Results for films that contain oxygen: band gap and mean nearest-neighbour distance

Each of the 7 films that contain oxygen below is given with its band gap and mean nearest-neighbour distance. These were calculated with rev-vdW-DF2 in CP2K 2026.2.

| crystal | crystal structure | film | band gap (eV) | mean nearest-neighbour distance (Å) |
|---|---|---|---|---|
| Sr2PdO3(001) | Immm | 6.4 Å | 0.25 | 2.224 |
| LaYO3(11-20) | P3m1 | 5.7 Å | 2.27 | 2.218 |
| HfSeO(100) | – | 7 Å, Se at the surface | 0.00 | 2.171 |
| MgO(110) | rock salt | 7.4 Å | 1.64 | 2.072 |
| ZrHfO4(100) | Cmmm | 3.5 Å | 0.00 | 2.048 |
| Ge3Pb3S2O10(010) | – | 10 Å, S at the surface | 0.00 | 2.031 |
| HfO2(100) | – | 7 Å, O at the surface | 3.81 | 2.002 |

Sorting these crystals by mean nearest-neighbour distance gives no clear order in band gap. For mean nearest-neighbour distance, Sr2PdO3(001) and LaYO3(11-20) are close, at 2.224 Å and 2.218 Å. For band gap they are far apart, at 0.25 eV and 2.27 eV. The mean nearest-neighbour distance ranges from 2.002 Å for HfO2(100) to 2.224 Å for Sr2PdO3(001).